We calculated the volume per atom and Fermi velocity of 8 crystals of three elements with r2SCAN. The runs were done in VASP 6.6.1. The table below collects the results.

```
crystal,structure,volume per atom (Å³),mean Fermi velocity (×10⁵ m/s)
HoPtSb,half-Heusler,23.90,0.94
ZnCuSe2,R3m,21.43,4.49
Pt2IN,P-4m2,18.86,2.86
NbW2Mo,P4mm,16.27,7.84
Cu2AgSn,Heusler,15.66,13.02
Ga2PdPt,P4/mmm,14.76,8.75
Li2GaPt,F-43m,13.58,9.11
Ni2SiGe,Pmm2,12.18,6.17
```

A higher Fermi velocity usually goes with a smaller volume per atom in this set. An exception appears for Cu2AgSn and Ni2SiGe. Their Fermi velocities are 13.02 ×10⁵ m/s and 6.17 ×10⁵ m/s, so the Fermi velocity of Cu2AgSn is higher. Their volumes per atom are 15.66 Å³ and 12.18 Å³, so the volume per atom of Cu2AgSn is larger. HoPtSb has the largest volume per atom in the table, at 23.90 Å³. Ni2SiGe has the smallest, at 12.18 Å³.